This page gathers density of states near the Fermi level and layer spacing for 10 sheets that contain sulfur. None of these numbers are measured. They come from r2SCAN+D3(BJ) calculations run in GPAW 26.7.0.

\begin{tabular}{lrrr}
\hline
crystal & form & DOS within 0.2 eV of the Fermi level (states/eV per atom) & layer spacing (Å) \\
\hline
SnTeS & 2 layers & 0.242 & 6.71 \\
PdPtTeS & 2 layers & 0.510 & 6.27 \\
ReWMoS6 & 2 layers & 0.414 & 6.13 \\
TiTaSnS6 & 2 layers & 0.196 & 5.78 \\
ReWS4 & 2 layers & 0.452 & 6.16 \\
GaIn2SeS3 & 2 layers & 0.423 & 12.82 \\
VS2 & 2 layers & 0.748 & 5.81 \\
TaSnS4 & 2 layers & 0.411 & 5.81 \\
TaS2 & parallel, S over Ta & 0.510 & 6.06 \\
NbWTe2S2 & 2 layers & 0.573 & 6.44 \\
\hline
\end{tabular}

We do not see any clear link between layer spacing and density of states near the Fermi level for these crystals. Crystals that contain tin (3 of them) have a mean density of states near the Fermi level of 0.283 states/eV per atom, whereas the other crystals average 0.519 states/eV per atom.